Surface energy and density of states near the Fermi level across films with (010) faces that contain tungsten

What follows is a table of 10 films with (010) faces that contain tungsten. The surface energy and density of states near the Fermi level in it were calculated at the PBEsol level with VASP 6.6.1.

| crystal | crystal structure | film | surface energy (J/m²) | DOS within 0.2 eV of the Fermi level (states/eV per atom) |
|---|---|---|---|---|
| TaW3(010) | Cmmm | 6.8 Å | 3.45 | 0.86 |
| TiW3(010) | Cmmm | 4.5 Å | 3.19 | 1.44 |
| WMo(010) | Cmme | 4.4 Å | 3.18 | 0.98 |
| Nb2WMo(010) | Cmmm | 6.8 Å | 2.94 | 1.07 |
| TaAgW3(010) | Cm | 4.6 Å | 2.60 | 1.05 |
| TaW3Si8(010) | Cmmm | 3.9 Å | 2.58 | 1.01 |
| Ta2WMoSi8(010) | Cmm2 | 12.0 Å | 2.42 | 0.46 |
| RuWO4(010) | Cmmm | 6.8 Å | 1.25 | 0.54 |
| TaNbVWO8(010) | Imm2 | 10.2 Å | 1.08 | 0.53 |
| RuWO5(010) | Amm2 | 7.8 Å | 0.78 | 0.21 |

Of all the entries, RuWO5(010) has the lowest density of states near the Fermi level (0.21 states/eV per atom), while TiW3(010) has the highest (1.44 states/eV per atom). There is a general tendency for the density of states near the Fermi level to be higher when the surface energy is higher, but it is a tendency, not a strict rule. TaW3(010) and Nb2WMo(010) go against the trend. The surface energy is higher for TaW3(010) (3.45 J/m² versus 2.94 J/m²), but the density of states near the Fermi level of TaW3(010) (0.86 states/eV per atom) is lower than that of Nb2WMo(010) (1.07 states/eV per atom). If you take the 3 entries that contain oxygen, their density of states near the Fermi level averages 0.43 states/eV per atom. For the others the average is 0.98 states/eV per atom.